**Point defects in crystals that contain gallium: outward shift of the neighbours, maximum gap near the Fermi level and maximum shift of a host atom**

The following table gathers 9 point defects in crystals that contain gallium, together with their outward shift of the neighbours, maximum gap near the Fermi level and maximum shift of a host atom as calculated at the PBEsol level in Quantum ESPRESSO.

| crystal | crystal structure | defect | mean outward shift of neighbours (Å) | max. gap near the Fermi level (eV) | max. shift of a host atom (Å) |
|---|---|---|---|---|---|
| GaN | wurtzite | Ga vacancy, cell of 35 atoms | 0.180 | 1.387 | 0.22 |
| GaAlN2 | P3m1 | Ga-on-Al antisite, −2% biaxial strain in the (0001) plane, cell of 36 atoms | 0.046 | 2.825 | 0.06 |
| Al3Ga2InN6 | Cm | Al vacancy (site 3 of 3), cell of 35 atoms | 0.235 | 1.399 | 0.28 |
| Al2GaInO6 | Cm | Al vacancy (6-fold site), cell of 29 atoms | 0.311 | 2.554 | 0.48 |
| YGa3N4 | P-43m | Ga-on-Y antisite, cell of 32 atoms | −0.205 | 1.291 | 0.20 |
| AlGaIn2S6 | R3 | In vacancy (site 2 of 2), cell of 29 atoms | −0.096 | 0.951 | 0.28 |
| LaGaO3 | R-3c | La-on-Ga antisite, cell of 30 atoms | 0.224 | 3.730 | 0.69 |
| MgAlGaO4 | Imma | Al-on-Mg antisite, cell of 28 atoms | −0.126 | 3.674 | 0.14 |
| SrLaGaO4 | I4mm | Ga vacancy, cell of 34 atoms | 0.083 | 3.028 | 0.22 |

The outward shift of the neighbours is largest for the Al vacancy in Al2GaInO6, at 0.311 Å, and smallest for the Ga-on-Y antisite in YGa3N4, at −0.205 Å. If you plot the outward shift of the neighbours against the maximum shift of a host atom, most points follow a rising trend, so a larger maximum shift of a host atom usually means a larger outward shift of the neighbours. Contrary to this tendency, the Ga-on-Y antisite in YGa3N4 has a larger maximum shift of a host atom than the Ga-on-Al antisite in GaAlN2 (0.20 Å against 0.06 Å), while its outward shift of the neighbours is smaller (−0.205 Å against 0.046 Å).